Table: minimum optical phonon frequency and minimum direct gap of crystals that contain hafnium

This table holds the calculated minimum optical phonon frequency and minimum direct gap of 8 crystals that contain hafnium. The calculations were done in the unnamed plane-wave code at the PBEsol level.

| crystal | min. optical phonon at Γ (cm⁻¹) | minimum direct gap (eV) |
|---|---|---|
| HfMnIrGe (F-43m) | 171.0 | 0.150 |
| HfTiS4 (P2_1/m) | 53.0 | 0.593 |
| Mg3ZrHf2O9 (P4/mmm) | −254.9 | 1.057 |
| Ce3HfO8 (C2/m) | 44.0 | 2.020 |
| HfSiGe2O8 (Cmm2) | 76.0 | 2.245 |
| ZrHf2TiO8 (C222) | 94.8 | 3.002 |
| Sr2HfTiO6 (Amm2) | 69.1 | 3.002 |
| NaLaHf2O6 (P4/mmm) | −76.3 | 3.626 |

In this table, the minimum direct gap and the minimum optical phonon frequency show no clear relation. HfMnIrGe has the highest minimum optical phonon frequency of all entries (171.0 cm⁻¹), while Mg3ZrHf2O9 has the lowest (−254.9 cm⁻¹). In this table, imaginary phonon frequencies are listed as negative values. If you see one, the structure is not stable in the form it was computed in.